Calculated band gap and ionisation energy of single layers

For this exercise we computed the band gap and ionisation energy of 10 single layers with WC, using Quantum ESPRESSO 7.5, and collected the results in the following table. The crystal structures used here had been relaxed beforehand with PBEsol.

```
crystal  band gap (eV)  ionisation energy (eV)
ScCl3             3.96                     8.1
PbTe              0.68                     5.0
AsI3              2.24                     6.1
CdPbBr4           2.96                     6.7
CdGeBr6           1.54                     6.9
CdGeI6            0.37                     6.0
CdGeCl6           2.65                     7.7
CrCl3             1.78                     6.5
SnS               1.26                     4.5
HfSeS             0.66                     5.7
```

- Of all the crystals here, ScCl3 has the highest ionisation energy (8.1 eV), while SnS has the lowest (4.5 eV).
- There is a general tendency in the table for the band gap to increase as the ionisation energy increases.
- Not every pair follows the trend. Compare CdGeI6 and SnS: the ionisation energy is 6.0 eV for CdGeI6 and 4.5 eV for SnS, while the band gap is 0.37 eV and 1.26 eV, so here the band gap is smaller for the crystal whose ionisation energy is higher.
- Likewise, the band gap of CdGeBr6, 1.54 eV, is smaller than that of AsI3, 2.24 eV, even though the ionisation energy of CdGeBr6 is higher (6.9 eV versus 6.1 eV).